Table of density, mean nearest-neighbour distance and minimum direct gap: crystals that contain scandium

For 8 crystals that contain scandium, the density, mean nearest-neighbour distance and minimum direct gap were calculated with LDA+U using VASP 6.6.1, and the table gives the results. The mean atomic mass is not a calculated result but follows from the formula.

| crystal | density (g/cm³) | mean atomic mass (u) | mean nearest-neighbour distance (Å) | minimum direct gap (eV) |
|---|---|---|---|---|
| Sc2Ti2S7 (C2/m) | 2.72 | 37.28 | 2.3396 | 0.8 |
| ScVPb2O6 (Amm2) | 7.83 | 60.63 | 1.9530 | 2.0 |
| ScNbPb2O6 (Amm2) | 8.04 | 64.83 | 2.0305 | 2.4 |
| Sc2Ti2O7 (C2/m) | 3.48 | 27.06 | 1.8811 | 3.9 |
| Sc2O3 (P-3m1) | 4.34 | 27.58 | 2.0793 | 3.8 |
| ScTaPb2O6 (Amm2) | 9.26 | 73.63 | 2.0337 | 2.6 |
| Sc2Ti2Se7 (C2/m) | 4.29 | 67.13 | 2.4652 | 0.4 |
| ScPb2SbO6 (Amm2) | 8.59 | 67.71 | 2.0648 | 1.2 |

The largest mean nearest-neighbour distance in the table belongs to Sc2Ti2Se7, at 2.4652 Å, and the smallest to Sc2Ti2O7, at 1.8811 Å. In most pairs, the crystal with the larger minimum direct gap has the smaller mean nearest-neighbour distance.

Compare Sc2O3 with ScVPb2O6: the minimum direct gap is 3.8 eV against 2.0 eV, while the mean nearest-neighbour distance is 2.0793 Å against 1.9530 Å, so Sc2O3 has the larger mean nearest-neighbour distance despite the larger minimum direct gap. Down the group, the mean nearest-neighbour distance rises without a break: Sc2Ti2O7 1.8811 Å, Sc2Ti2S7 2.3396 Å, Sc2Ti2Se7 2.4652 Å.